Band gap on the k-point mesh, net spin moment per atom and formation energy of crystals of space group R-3m that contain iron from calculation

Using PBE+U in VASP, we calculated the band gap on the k-point mesh, net spin moment per atom and formation energy of 13 crystals of space group R-3m that contain iron, which the table below summarizes. Gaps under 0.1 eV are given as zero.

| crystal | gap on the k-point mesh (eV) | net moment per atom (μB) | formation energy (eV/atom) |
|---|---|---|---|
| Eu2Al2Fe15C3 | 0.0 | 0.7 | -0.031 |
| Eu2Ga2Fe15C3 | 0.0 | 0.7 | -0.001 |
| Mn2Cr3FeO8 | 2.2 | 0.3 | -2.206 |
| K2FeSe2O6 | 3.8 | 0.0 | -1.672 |
| Mn3Cr2FeO8 | 0.2 | 1.6 | -1.906 |
| Mn2CrFe3O8 | 1.6 | 0.6 | -1.963 |
| Li2FeAg3F8 | 1.8 | 0.4 | -2.169 |
| Rb2MgFeF6 | 3.8 | 0.4 | -3.151 |
| Gd2Mn3Fe12Cu2 | 0.0 | 0.2 | 0.054 |
| Gd5Fe2B6 | 0.0 | 2.7 | -0.434 |
| Rb2LiFeF6 | 3.7 | 0.5 | -2.981 |
| Gd2Al2Fe15 | 0.0 | 0.7 | -0.079 |
| Cs4Fe3CoF12 | 2.3 | 0.5 | -2.728 |

Where the band gap on the k-point mesh is larger, the formation energy is usually lower. Compared with Mn2Cr3FeO8, K2FeSe2O6 has a larger band gap on the k-point mesh (3.8 eV against 2.2 eV) but a higher formation energy (-1.672 eV/atom against -2.206 eV/atom), contrary to the trend. Crystals that contain fluorine, 4 in number, have a mean formation energy of -2.757 eV/atom, whereas the others have one of -0.915 eV/atom. The formation energy is highest for Gd2Mn3Fe12Cu2 (0.054 eV/atom) and lowest for Rb2MgFeF6 (-3.151 eV/atom).